Collected here are the maximum zone-centre phonon frequency without LO shift, mean nearest-neighbour distance and effective electron mass of 6 crystals of three elements, as obtained from PBE calculations in the unnamed plane-wave code.

```
crystal,structure,"max. phonon at Γ, no LO shift (cm⁻¹)",mean nearest-neighbour distance (Å),electron mass (mₑ)
CaMnS2,I4_1/amd,280,2.6719,0.674
Mg3Zn3N4,P2/m,678,1.9788,0.184
Al4P3N,R3m,668,2.2006,0.180
MgWO4,I4_1/amd,961,1.8333,1.814
Be3HgO4,I-42m,668,1.7663,0.302
CaMnSe2,I4_1/amd,241,2.7955,0.640
```

With 961 cm⁻¹, MgWO4 shows the highest maximum zone-centre phonon frequency without LO shift of the set, whereas CaMnSe2, at 241 cm⁻¹, shows the lowest maximum zone-centre phonon frequency without LO shift. On the whole, a higher maximum zone-centre phonon frequency without LO shift goes with a smaller mean nearest-neighbour distance in this table. Mg3Zn3N4 and Be3HgO4 run against this tendency: the maximum zone-centre phonon frequency without LO shift of Mg3Zn3N4 is higher (678 cm⁻¹ against 668 cm⁻¹), yet its mean nearest-neighbour distance is larger (1.9788 Å against 1.7663 Å).